Calculated values of the maximum zone-centre phonon frequency without LO shift, density and minimum optical phonon frequency are reported here for 8 crystals of space group R3m. All calculations used PET-MAD-S 1.6+D3(BJ) as implemented in UPET 0.3.1.

| crystal | max. phonon at Γ, no LO shift (cm⁻¹) | density (g/cm³) | min. optical phonon at Γ (cm⁻¹) |
|---|---|---|---|
| GaAlSb2 | 324 | 4.9 | 43.9 |
| GaAlAs2 | 369 | 4.5 | 67.2 |
| Zn4Te3Se | 223 | 5.7 | 36.8 |
| SbAsTe2S | 217 | 5.8 | 26.9 |
| ScInN2 | 585 | 5.2 | 106.3 |
| InBiTeSe2 | 179 | 7.0 | 30.8 |
| GaAlP2 | 443 | 3.3 | 93.0 |
| AlGa4As5 | 381 | 5.0 | 44.1 |

Crystals with a higher density tend to have a lower minimum optical phonon frequency. The tendency does not hold for ScInN2 compared with GaAlSb2. Although the density of ScInN2 is higher, 5.2 g/cm³ as opposed to 4.9 g/cm³, its minimum optical phonon frequency of 106.3 cm⁻¹ is higher than the 43.9 cm⁻¹ of GaAlSb2. Along GaAlP2 3.3 g/cm³, GaAlAs2 4.5 g/cm³, GaAlSb2 4.9 g/cm³, the density rises consistently as the varying element descends its group. A mean density of 6.2 g/cm³ is found for the 3 entries that contain tellurium, as against 4.6 g/cm³ for the others. In terms of density, InBiTeSe2 (7.0 g/cm³) and GaAlP2 (3.3 g/cm³) mark the two ends of the range.